Calculated bulk modulus, shear modulus and maximum zone-centre phonon frequency without LO shift for crystals of space group P2/m

Listed are 9 crystals of space group P2/m with their bulk modulus, shear modulus and maximum zone-centre phonon frequency without LO shift, as calculated with PET-OMat-S in UPET. The mean atomic mass is not a calculated result but follows from the formula.

| crystal | bulk modulus (GPa) | shear modulus (GPa) | max. phonon at Γ, no LO shift (cm⁻¹) | mean atomic mass (u) |
|---|---|---|---|---|
| WMo3N4 | 348 | 217.9 | 599.5 | 65.96 |
| HfTi2MoC4 | 265 | 183.7 | 727.0 | 52.28 |
| Hf5TiN6 | 250 | 139.7 | 540.9 | 85.36 |
| Hf5TaN6 | 268 | 125.5 | 530.9 | 96.45 |
| Y2ScInN4 | 165 | 100.5 | 559.9 | 49.20 |
| ZrNbC | 159 | 84.1 | 621.6 | 65.38 |
| MnFe7 | 152 | 82.8 | 313.7 | 55.73 |
| YScGa2N4 | 176 | 55.9 | 615.7 | 41.17 |
| Li2HfNiS4 | 51 | 30.6 | 396.1 | 47.41 |

- Where the shear modulus is higher, the bulk modulus is mostly higher as well.
- One exception is ZrNbC compared with YScGa2N4: its shear modulus is higher (84.1 GPa against 55.9 GPa), but its bulk modulus is lower (159 GPa against 176 GPa).
- WMo3N4 has the highest bulk modulus in the table, 348 GPa. The lowest bulk modulus, 51 GPa, belongs to Li2HfNiS4.
- The mean bulk modulus is 241 GPa for the 5 crystals that contain nitrogen and 157 GPa for the remainder.